# Calculated maximum zone-centre phonon frequency without LO shift, Young's modulus and minimum optical phonon frequency of crystals that contain arsenic

The maximum zone-centre phonon frequency without LO shift, Young's modulus and minimum optical phonon frequency shown here for 14 crystals that contain arsenic come from r2SCAN calculations run in the unnamed plane-wave code.

```
crystal             max. phonon at Γ, no LO shift (cm⁻¹)  Young's modulus (GPa)  min. optical phonon at Γ (cm⁻¹)
Ta2AsP (P-6m2)                                       370                  308.3                              153
MoSiAs (P4/nmm)                                      447                  231.9                              125
AlGaBAs3 (P3m1)                                      632                  136.4                               65
Al5AsP4 (I-4)                                        435                  126.5                              149
Zn2SiGeAs4 (I-4)                                     384                  114.3                               78
GaAlAs2 (P3m1)                                       360                  112.7                               69
Al3Ga3SbAs5 (P3m1)                                   380                  108.5                               39
SrVNiAs2 (I-4m2)                                     317                   83.4                               92
Al2BiAs (P3m1)                                       345                   79.6                               46
In4SbAs2P (P3m1)                                     310                   68.1                               31
SrNiWAs2 (I-4m2)                                     267                   67.1                               82
RbGe2AsBr2 (P-6m2)                                   200                   39.1                               45
Sc3GaAs4 (P3m1)                                      277                   37.9                               45
RbSn2AsBr2 (P-6m2)                                   159                   32.0                               39
```

In most cases, the crystals with a higher Young's modulus also show a higher maximum zone-centre phonon frequency without LO shift. Ta2AsP doesn't follow this tendency: its Young's modulus is higher than that of Al5AsP4 (308.3 GPa against 126.5 GPa), yet its maximum zone-centre phonon frequency without LO shift is lower (370 cm⁻¹ against 435 cm⁻¹). On average, the Young's modulus is 167.6 GPa for the 3 crystals that contain phosphorus and 94.8 GPa for the rest.